### Computed net spin moments per atom across crystals that contain oxygen

Table of net spin moments per atom, calculated with PBE in Quantum ESPRESSO, covering 17 crystals that contain oxygen. Mean atomic mass comes straight from the formula, not from the calculations.

| crystal | net moment per atom (μB) | mean atomic mass (u) |
|---|---|---|
| LiFeSnO4 (I-4m2) | 0.000 | 35 |
| V2AlO4 (I4_1/amd) | 0.000 | 28 |
| FeRuO3 (R3m) | 0.000 | 41 |
| IrSnO4 (Cmmm) | 0.104 | 62 |
| Sr2ZrRuO6 (Pmna) | 0.200 | 46 |
| TiNbMo2O8 (C2/m) | 0.227 | 38 |
| TiNbV2O8 (Cmmm) | 0.250 | 31 |
| TiV2CrO8 (C2/m) | 0.315 | 27 |
| TiCrO4 (Cmmm) | 0.333 | 27 |
| V2O3 (R-3c) | 0.450 | 30 |
| Ca2FeSbO6 (P2_1/m) | 0.487 | 35 |
| YFeBi2O6 (R3) | 0.500 | 66 |
| BiFeO3 (cubic perovskite) | 0.615 | 63 |
| V2O3 (Pnma) | 0.638 | 30 |
| CoNi2O3 (P-3m1) | 1.070 | 37 |
| YMn2O4 (C2/c) | 1.286 | 38 |
| MnO (rock salt) | 2.414 | 35 |

Plotted against the net spin moment per atom, the mean atomic mass would show no clear pattern for these entries.